Table of maximum zone-centre phonon frequency without LO shift and mean nearest-neighbour distance for crystals that contain tungsten

Maximum zone-centre phonon frequency without LO shift and mean nearest-neighbour distance of 9 crystals that contain tungsten, from r2SCAN calculations in the unnamed plane-wave code.

| crystal | max. phonon at Γ, no LO shift (cm⁻¹) | mean nearest-neighbour distance (Å) |
|---|---|---|
| TiTaW2 (Cmm2) | 220.2 | 2.73 |
| W2Mo3 (I4/mmm) | 249.4 | 2.73 |
| NbWMo2 (Heusler) | 251.6 | 2.76 |
| TiAlCuW (F-43m) | 296.8 | 2.67 |
| TaAl2W (P4/mmm) | 332.3 | 2.77 |
| MgWS4 (P2/c) | 456.0 | 2.32 |
| WMo2C3 (P-6m2) | 716.2 | 2.19 |
| SrWO4 (I4_1/a) | 933.1 | 1.92 |
| Na2WO4 (Cmcm) | 955.0 | 1.92 |

Maximum zone-centre phonon frequency without LO shift tends to fall as mean nearest-neighbour distance rises in this table. Against the trend, TaAl2W has a larger mean nearest-neighbour distance than TiTaW2, 2.77 Å against 2.73 Å, while its maximum zone-centre phonon frequency without LO shift of 332.3 cm⁻¹ is higher than the 220.2 cm⁻¹ of TiTaW2.